This brief covers 10 crystals of space group R-3m. Their elastic constant C11, shear modulus, elastic constant C44 and maximum zone-centre phonon frequency without LO shift were calculated with PET-OMat-S, run in UPET 0.3.1.

| crystal | C11 (GPa) | shear modulus (GPa) | C44 (GPa) | max. phonon at Γ, no LO shift (cm⁻¹) |
|---|---|---|---|---|
| ZrSn3Se8 | 59.93 | 19.62 | 18 | 221 |
| AuIrTe2 | 107.91 | 24.53 | 12 | 216 |
| BaHfAs2 | 107.47 | 37.52 | 52 | 190 |
| Zn2Cu5 | 186.56 | 38.77 | 37 | 239 |
| InCuO2 | 164.40 | 41.26 | 25 | 627 |
| Li3Fe3PdO8 | 253.89 | 50.65 | 25 | 561 |
| AlNi | 194.79 | 52.79 | 57 | 338 |
| Ga4InN5 | 379.87 | 117.72 | 106 | 590 |
| Ta2CrC2 | 408.85 | 126.97 | 123 | 639 |
| GeC | 347.79 | 134.21 | 105 | 934 |

Where the shear modulus is higher, the maximum zone-centre phonon frequency without LO shift is mostly higher too. For BaHfAs2 and ZrSn3Se8 the order is different: BaHfAs2 has the higher shear modulus (37.52 GPa versus 19.62 GPa), while its maximum zone-centre phonon frequency without LO shift (190 cm⁻¹) is lower than that of ZrSn3Se8 (221 cm⁻¹). The maximum zone-centre phonon frequency without LO shift of GeC is the highest in the table, at 934 cm⁻¹, and that of BaHfAs2 the lowest, at 190 cm⁻¹.